**The density of states near the Fermi level and maximum atomic spin moment of point defects in crystals that contain oxygen from calculation**

I ran LDA calculations in Quantum ESPRESSO for 7 point defects in crystals that contain oxygen, and the table gives their density of states near the Fermi level and maximum atomic spin moment.

```json
[
  {"crystal": "Fe2SiO4", "crystal structure": "spinel", "defect": "Nb-doped, cell of 28 atoms", "DOS within 0.4 eV of the Fermi level (states/eV per atom)": 0.347, "max. spin moment of an atom (μB)": 3.2},
  {"crystal": "Sr2FeCoO6", "crystal structure": "Fm-3m", "defect": "Co-on-Fe antisite, cell of 40 atoms", "DOS within 0.4 eV of the Fermi level (states/eV per atom)": 0.445, "max. spin moment of an atom (μB)": 2.4},
  {"crystal": "CdO", "crystal structure": "rock salt", "defect": "Cr-doped, cell of 32 atoms", "DOS within 0.4 eV of the Fermi level (states/eV per atom)": 0.059, "max. spin moment of an atom (μB)": 2.4},
  {"crystal": "VMnO4", "crystal structure": "Cmmm", "defect": "Sn-doped, cell of 24 atoms", "DOS within 0.4 eV of the Fermi level (states/eV per atom)": 0.421, "max. spin moment of an atom (μB)": 2.0},
  {"crystal": "NbCrO4", "crystal structure": "I-4m2", "defect": "25% N", "DOS within 0.4 eV of the Fermi level (states/eV per atom)": 0.456, "max. spin moment of an atom (μB)": 1.5},
  {"crystal": "TiVO4", "crystal structure": "Pmn2_1", "defect": "6.25% Cl", "DOS within 0.4 eV of the Fermi level (states/eV per atom)": 0.341, "max. spin moment of an atom (μB)": 0.9},
  {"crystal": "CoPdO2", "crystal structure": "R-3m", "defect": "14.3% Fe", "DOS within 0.4 eV of the Fermi level (states/eV per atom)": 0.375, "max. spin moment of an atom (μB)": 0.8}
]
```

I see no clear connection between the maximum atomic spin moment and the density of states near the Fermi level of these crystals.